Here we collect 10 crystals that contain aluminium and their mean nearest-neighbour distance, elastic constant C44, Young's modulus and elastic constant C12. Every value was calculated with PET-MAD-S 1.6, using UPET 0.3.1.

| crystal | structure | mean nearest-neighbour distance (Å) | C44 (GPa) | Young's modulus (GPa) | C12 (GPa) |
|---|---|---|---|---|---|
| ZrHfAl4 | F-43m | 2.7822 | 93 | 229 | 45.71 |
| Ti3Al11W2 | P4mm | 2.7167 | 89 | 148 | 129.59 |
| AlCu2Ru | P-3m1 | 2.5862 | 60 | 165 | 148.89 |
| Al3CuIrMo3 | P3m1 | 2.5766 | 59 | 191 | 111.61 |
| AlGa5As2P4 | P3m1 | 2.3514 | 38 | 113 | 47.43 |
| TaAl6Cu | P4/mmm | 2.7388 | 36 | 140 | 84.55 |
| Al3GaSb4 | P-43m | 2.6731 | 35 | 67 | 38.67 |
| AlGaBi2 | P-4m2 | 2.7554 | 31 | 60 | 17.19 |
| Al4CuIr | I422 | 2.5522 | 22 | 87 | 137.51 |
| SrAl2GaSi | P-3m1 | 2.6887 | 18 | 60 | 35.87 |

In terms of elastic constant C44, SrAl2GaSi sits at the low end with 18 GPa and ZrHfAl4 at the high end with 93 GPa. There is a rough trend that the Young's modulus is higher where the elastic constant C44 is higher. Ti3Al11W2 and Al3CuIrMo3 go the other way. Although the elastic constant C44 of Ti3Al11W2 (89 GPa) is higher than that of Al3CuIrMo3 (59 GPa), the Young's modulus of Ti3Al11W2 (148 GPa) is lower than that of Al3CuIrMo3 (191 GPa). Looking at the 4 crystals that contain gallium, their elastic constant C44 averages 30 GPa. The other crystals average 60 GPa.

A word of caution: some of these crystals exist only on paper, and calculations of this kind can't tell us which ones can be made.